Calculated maximum atomic spin moment and gap between filled and empty levels for point defects in crystals that contain selenium

The maximum atomic spin moment and gap between filled and empty levels of 8 point defects in crystals that contain selenium, calculated at the PBE level with GPAW, are listed in the table. Prior to these calculations, all structures were relaxed with r2SCAN.

| crystal | crystal structure | defect | max. spin moment of an atom (μB) | gap between filled and empty levels (eV) |
|---|---|---|---|---|
| Mg3Te2Se | I-4m2 | 16.7% Mn | 4.165 | 1.65 |
| Sc2MnSe4 | spinel | Sc vacancy, cell of 27 atoms | 4.040 | 0.00 |
| RbLiSe | P4/nmm | Pt-doped, cell of 24 atoms | 0.484 | 0.00 |
| Mg3Se2S | I-4m2 | 10% Sb | 0.256 | 0.31 |
| Ga6Se5S | – | As-doped, sheet, cell of 36 atoms | 0.173 | 0.13 |
| ZnBeSe2 | R3m | H interstitial, cell of 29 atoms | 0.154 | 0.61 |
| WTeSe | – | P-doped, sheet, cell of 36 atoms | 0.141 | 0.21 |
| Sn2SeS3 | Imm2 | S vacancy (site 1 of 3), cell of 23 atoms | 0.004 | 0.00 |

The gaps between filled and empty levels are not ordered in any evident manner by the maximum atomic spin moments. With 4.165 μB, the maximum atomic spin moment of Mg3Te2Se with 16.7% Mn is the largest in the set. The smallest maximum atomic spin moment, 0.004 μB, is calculated for the S vacancy in Sn2SeS3. The 3 crystals that contain sulfur show a mean maximum atomic spin moment of 0.144 μB, compared with 1.797 μB for the remaining ones.